### Germanium-doped crystals: maximum gap near the Fermi level and substitution energy

The table below lists the maximum gap near the Fermi level and substitution energy of 13 germanium-doped crystals, calculated with PBEsol in ABINIT.

```json
[
  {"crystal": "Li2SiO3", "crystal structure": "Cmc2_1", "defect": "Ge-doped, cell of 36 atoms", "max. gap near the Fermi level (eV)": 4.692, "substitution energy (eV)": 3.550},
  {"crystal": "SiO2", "crystal structure": "P4_2/mnm", "defect": "Ge-doped, cell of 24 atoms", "max. gap near the Fermi level (eV)": 4.420, "substitution energy (eV)": 3.455},
  {"crystal": "AlGaO3", "crystal structure": "R32", "defect": "Ge-doped, cell of 40 atoms", "max. gap near the Fermi level (eV)": 3.034, "substitution energy (eV)": 2.821},
  {"crystal": "ScGa2InO6", "crystal structure": "P-3m1", "defect": "Ge-doped, cell of 30 atoms", "max. gap near the Fermi level (eV)": 1.853, "substitution energy (eV)": 1.757},
  {"crystal": "SiC", "crystal structure": "zinc blende", "defect": "Ge-doped, cell of 32 atoms", "max. gap near the Fermi level (eV)": 1.280, "substitution energy (eV)": 1.369},
  {"crystal": "AlGaAsP", "crystal structure": "R3m", "defect": "Ge-doped, cell of 28 atoms", "max. gap near the Fermi level (eV)": 1.180, "substitution energy (eV)": 1.749},
  {"crystal": "InGaZnO4", "crystal structure": "R3m", "defect": "Ge-doped, cell of 28 atoms", "max. gap near the Fermi level (eV)": 0.954, "substitution energy (eV)": 1.565},
  {"crystal": "AlGa2InP4", "crystal structure": "P-42m", "defect": "Ge-doped, cell of 32 atoms", "max. gap near the Fermi level (eV)": 0.896, "substitution energy (eV)": 1.562},
  {"crystal": "AlInP2", "crystal structure": "I-42d", "defect": "Ge-doped, cell of 32 atoms", "max. gap near the Fermi level (eV)": 0.858, "substitution energy (eV)": 1.080},
  {"crystal": "Si5PbC6", "crystal structure": "Cm", "defect": "Ge-doped, cell of 24 atoms", "max. gap near the Fermi level (eV)": 0.674, "substitution energy (eV)": 1.068},
  {"crystal": "ZnSiN2", "crystal structure": "R3m", "defect": "Ge-doped, cell of 28 atoms", "max. gap near the Fermi level (eV)": 0.381, "substitution energy (eV)": 1.952},
  {"crystal": "AlGa2In3N6", "crystal structure": "P3m1", "defect": "Ge-doped, cell of 36 atoms", "max. gap near the Fermi level (eV)": 0.308, "substitution energy (eV)": -0.543},
  {"crystal": "GaInP2", "crystal structure": "Pm", "defect": "Ge-doped, cell of 24 atoms", "max. gap near the Fermi level (eV)": 0.218, "substitution energy (eV)": 1.407}
]
```

Where the substitution energy is higher, the maximum gap near the Fermi level is in most cases larger too. Compared with Ge-doped SiC, Ge-doped ZnSiN2 has the higher substitution energy (1.952 eV against 1.369 eV), but its maximum gap near the Fermi level, 0.381 eV, is smaller than the 1.280 eV of Ge-doped SiC. Likewise, the pair of Ge-doped GaInP2 and Ge-doped Si5PbC6 does not follow the pattern, since Ge-doped GaInP2 has the higher substitution energy (1.407 eV against 1.068 eV) while its maximum gap near the Fermi level (0.218 eV) is smaller than that of Ge-doped Si5PbC6 (0.674 eV).